## Crystals that contain arsenic and their calculated density and volume per atom

This table gives the density and volume per atom of 11 crystals that contain arsenic as calculated with PBE in VASP 6.6.1. Unlike the other columns, the mean atomic mass needs no calculation. It is fixed by the chemical formula.

<table>
<tr><th>crystal</th><th>structure</th><th>mean atomic mass (u)</th><th>density (g/cm³)</th><th>volume per atom (Å³)</th></tr>
<tr><td>In5Sb2As3</td><td>R3m</td><td>104.24</td><td>5.35</td><td>32.35</td></tr>
<tr><td>Na4AsI</td><td>I4/mmm</td><td>48.96</td><td>2.52</td><td>32.27</td></tr>
<tr><td>ZnHgAsBr</td><td>P3m1</td><td>105.20</td><td>6.06</td><td>28.81</td></tr>
<tr><td>AlGa4Sb4As</td><td>Cm</td><td>86.78</td><td>5.01</td><td>28.77</td></tr>
<tr><td>AlGa3Sb3As</td><td>P3m1</td><td>84.54</td><td>4.92</td><td>28.51</td></tr>
<tr><td>Na6AsPSe8</td><td>P-4</td><td>54.73</td><td>3.57</td><td>25.46</td></tr>
<tr><td>CaCd2As2</td><td>P-3m1</td><td>82.95</td><td>5.55</td><td>24.81</td></tr>
<tr><td>Al2Ga5InAs8</td><td>Cm</td><td>69.80</td><td>4.75</td><td>24.40</td></tr>
<tr><td>Al6As5P</td><td>Cm</td><td>47.29</td><td>3.40</td><td>23.06</td></tr>
<tr><td>In4B2AsP5</td><td>Pm</td><td>59.22</td><td>4.66</td><td>21.09</td></tr>
<tr><td>MgSiAs2</td><td>R-3m</td><td>50.56</td><td>4.36</td><td>19.26</td></tr>
</table>

Of all crystals in the table, ZnHgAsBr has the highest density, at 6.06 g/cm³, and Na4AsI the lowest, at 2.52 g/cm³. As a rule, where the mean atomic mass is higher, the density is higher too. AlGa4Sb4As and CaCd2As2 go against this tendency: AlGa4Sb4As has the higher mean atomic mass (86.78 u against 82.95 u), yet its density is lower, 5.01 g/cm³ against 5.55 g/cm³. The atoms of AlGa4Sb4As are heavier than those of CaCd2As2, yet AlGa4Sb4As is less dense. The reason is the volume per atom, which is 28.77 Å³ for AlGa4Sb4As and 24.81 Å³ for CaCd2As2. Averaged over the 3 crystals that contain phosphorus, the density is 3.88 g/cm³, and over the remaining ones it is 4.81 g/cm³.